We ran r2SCAN+D3(BJ)-ATM calculations in the unnamed plane-wave code on 6 crystals that contain sulfur, and the table shows the resulting minimum direct gaps. These calculations start from structures that had already been relaxed with PBE. Unlike the other columns, the mean atomic mass comes straight from the formula rather than from the calculations.

| crystal | structure | mean atomic mass (u) | minimum direct gap (eV) |
|---|---|---|---|
| HfSeS | R3m | 97 | 0.6 |
| Ag2S | Cmcm | 83 | 1.2 |
| Mg2Zn3SnSe3S3 | P31m | 58 | 1.5 |
| MgZn3Se2S2 | P3m1 | 55 | 2.0 |
| ZnS | P6_3mc | 49 | 2.6 |
| Mg6ZnS7 | R-3m | 31 | 2.8 |

- The minimum direct gap ranges from 0.6 eV for HfSeS up to 2.8 eV for Mg6ZnS7.
- Ranking the crystals by mean atomic mass gives the reverse of the ranking by minimum direct gap, all the way through.
- For the 3 crystals that contain selenium, the minimum direct gap averages 1.4 eV, whereas the other crystals come to 2.2 eV on average.